Density of states near the Fermi level, maximum shift of a host atom and outward shift of the neighbours for a set of germanium vacancies

For 16 germanium vacancies, density of states near the Fermi level, maximum shift of a host atom and outward shift of the neighbours were calculated with VASP 6.6.1 at the PBEsol level, and the results are collected below.

```
crystal     crystal structure                                                      defect  DOS within 0.4 eV of the Fermi level (states/eV per atom)  max. shift of a host atom (Å)  mean outward shift of neighbours (Å)
Ti5Ge3               P6_3/mcm                                Ge vacancy, cell of 31 atoms                                                      0.868                          0.166                                 −0.02
Fe3Ge              Cu3Au type                                Ge vacancy, cell of 31 atoms                                                      0.782                          0.053                                 −0.05
Cr6CdGe                  Pm-3                                Ge vacancy, cell of 31 atoms                                                      0.781                          0.102                                 −0.10
Ti2SiGe                  Pmmm                                Ge vacancy, cell of 31 atoms                                                      0.716                          0.069                                 −0.04
La2ZnPtGe2              P-6m2                 Ge vacancy (next to 3 Pt), cell of 23 atoms                                                      0.688                          0.058                                  0.02
BaIn2SiGe                I4mm                                Ge vacancy, cell of 24 atoms                                                      0.417                          0.184                                 −0.12
Pt2Ge                   P-62m                  Ge vacancy (site 1 of 2), cell of 26 atoms                                                      0.409                          0.608                                 −0.10
NiPdGe                 P4/nmm                                Ge vacancy, cell of 23 atoms                                                      0.407                          0.063                                 −0.06
Pt4SiGe                  C2/m                                Ge vacancy, cell of 23 atoms                                                      0.332                          0.108                                 −0.09
HfTiSi3Ge                  Cm  Ge vacancy (next to 4 Hf, 2 Si and 2 Ti), cell of 23 atoms                                                      0.313                          0.356                                 −0.09
PdPt3Si3Ge                 Pm                                Ge vacancy, cell of 31 atoms                                                      0.250                          0.129                                 −0.05
Si3Ge5Sn2                 R3m                  Ge vacancy (site 5 of 5), cell of 29 atoms                                                      0.245                          2.168                                 −0.52
Pt2SiGe                  Pmma                                Ge vacancy, cell of 31 atoms                                                      0.202                          0.155                                 −0.03
Si7Ge                      R3                                Ge vacancy, cell of 31 atoms                                                      0.191                          1.174                                 −0.46
Si2GeC                   P3m1                  Ge vacancy (site 1 of 2), cell of 31 atoms                                                      0.173                          0.561                                 −0.49
Si4GeC3                 P-4m2                                Ge vacancy, cell of 31 atoms                                                      0.151                          0.345                                 −0.27
```

Ranked by outward shift of the neighbours, the Ge vacancy in La2ZnPtGe2 stands at the top with 0.02 Å and the Ge vacancy in Si3Ge5Sn2 at the bottom with −0.52 Å. Crystals with a larger maximum shift of a host atom mostly have a smaller outward shift of the neighbours, though not in every case. Against this trend, the Ge vacancy in Ti5Ge3 has a larger maximum shift of a host atom than the Ge vacancy in NiPdGe (0.166 Å and 0.063 Å), but its outward shift of the neighbours of −0.02 Å is larger than the −0.06 Å of the Ge vacancy in NiPdGe. One more exception appears for the Ge vacancy in Pt2SiGe and the Ge vacancy in Cr6CdGe. Even though the Ge vacancy in Pt2SiGe has the larger maximum shift of a host atom, 0.155 Å versus 0.102 Å for the Ge vacancy in Cr6CdGe, the outward shift of the neighbours of the Ge vacancy in Pt2SiGe is larger, with −0.03 Å versus −0.10 Å. The 10 crystals that contain silicon have a mean outward shift of the neighbours of −0.22 Å, and the others one of −0.05 Å.